I ran PBEsol calculations in VASP 6.6.1 for 20 films with (11-20) faces that contain nitrogen. The table gives the resulting density of states near the Fermi level and surface energy for each of them.

| crystal | crystal structure | film | DOS within 0.2 eV of the Fermi level (states/eV per atom) | surface energy (J/m²) |
|---|---|---|---|---|
| Re3N(11-20) | P-6m2 | 5.6 Å | 0.63 | 3.95 |
| Zr2Hf2C3N(11-20) | R-3m | 8.2 Å | 0.28 | 3.52 |
| Hf2CN(11-20) | R-3m | 8.0 Å | 0.27 | 3.49 |
| TaN(11-20) | WC type | 7.3 Å | 0.54 | 3.45 |
| HfTaCN(11-20) | R3m | 4.7 Å | 0.51 | 3.36 |
| WMoN(11-20) | R3m | 4.3 Å | 0.80 | 3.10 |
| ZrTi2CN2(11-20) | P3m1 | 6.2 Å | 0.46 | 3.03 |
| TaNbN(11-20) | P3m1 | 7.7 Å | 0.62 | 2.97 |
| ZrHf2CN(11-20) | R3m | 4.9 Å | 0.91 | 2.82 |
| CrMoCN(11-20) | P3m1 | 8.3 Å | 0.52 | 2.69 |
| ZrV2CN2(11-20) | P3m1 | 7.6 Å | 0.52 | 2.42 |
| VMoN2(11-20) | P-6m2 | 8.5 Å | 0.58 | 2.37 |
| RuMoN2(11-20) | P6_3/mmc | 5.7 Å | 0.61 | 1.98 |
| ZrMoN2(11-20) | P-6m2 | 7.4 Å | 0.71 | 1.84 |
| WN(11-20) | wurtzite | 8.7 Å | 0.57 | 1.69 |
| VN(11-20) | wurtzite | 4.5 Å | 0.68 | 1.59 |
| HfN(11-20) | wurtzite | 5.2 Å | 0.43 | 1.40 |
| Cd2NF(11-20) | R-3m | 5.2 Å | 0.48 | 1.07 |
| ZnSnN2(11-20) | P-6m2 | 7.3 Å | 0.25 | 1.03 |
| AlBSbN(11-20) | R3m | 10.2 Å | 0.14 | 0.48 |

Sorting the table by surface energy does not bring the density of states near the Fermi level values into any recognizable order.